### Bulk modulus, elastic constant C13, Debye temperature and mean nearest-neighbour distance in crystals of two elements, calculated values

Below are 17 crystals of two elements. The columns give their bulk modulus, elastic constant C13, Debye temperature and mean nearest-neighbour distance. These values come from PET-MAD-S 1.6 calculations in UPET.

| crystal | bulk modulus (GPa) | C13 (GPa) | elastic Debye temperature (K) | mean nearest-neighbour distance (Å) |
|---|---|---|---|---|
| NbMo5 (P4/mmm) | 168.36 | 99 | 396.4 | 2.74 |
| NbSi2 (P6_222) | 162.22 | 75 | 680.3 | 2.57 |
| Nb2Mo3 (I4/mmm) | 151.09 | 91 | 341.7 | 2.76 |
| NbMo (CsCl type) | 150.88 | 91 | 332.7 | 2.80 |
| ZnO (P4_2/mnm) | 137.57 | 128 | 364.9 | 1.94 |
| Al5Pt (I4/mcm) | 116.61 | 71 | 433.2 | 2.59 |
| TaNb7 (I4/mmm) | 108.47 | 94 | 153.2 | 2.86 |
| Al2S3 (R-3c) | 107.79 | 62 | 571.0 | 2.38 |
| Ge4C (I-4m2) | 98.19 | 69 | 408.2 | 2.24 |
| NbPb2 (P6_222) | 91.83 | 66 | 231.0 | 3.02 |
| SiGe (R3) | 70.08 | 36 | 431.8 | 2.41 |
| Th2Zn (I4/mcm) | 65.79 | 46 | 172.9 | 3.05 |
| InSb (wurtzite) | 43.68 | 24 | 193.7 | 2.83 |
| LuMg (WC type) | 41.09 | 23 | 169.0 | 3.32 |
| Ca2Sb (I4/mmm) | 40.19 | 21 | 295.1 | 3.21 |
| Mg2Pb (CdI2 type) | 38.51 | 27 | 188.3 | 3.16 |
| HgTe (P3_121) | 13.76 | 11 | 95.4 | 2.70 |

Of all crystals here, NbMo5 has the highest bulk modulus. Its value is 168.36 GPa. The lowest bulk modulus is that of HgTe, at 13.76 GPa. Crystals with a higher elastic constant C13 mostly have a higher bulk modulus as well. This is a tendency, not a strict rule. An exception: ZnO has an elastic constant C13 of 128 GPa, above the 75 GPa of NbSi2. Its bulk modulus, 137.57 GPa, is lower than the 162.22 GPa of NbSi2. Split the table by whether the crystals contain molybdenum. The 3 that do have a mean bulk modulus of 156.78 GPa. The rest have 81.13 GPa.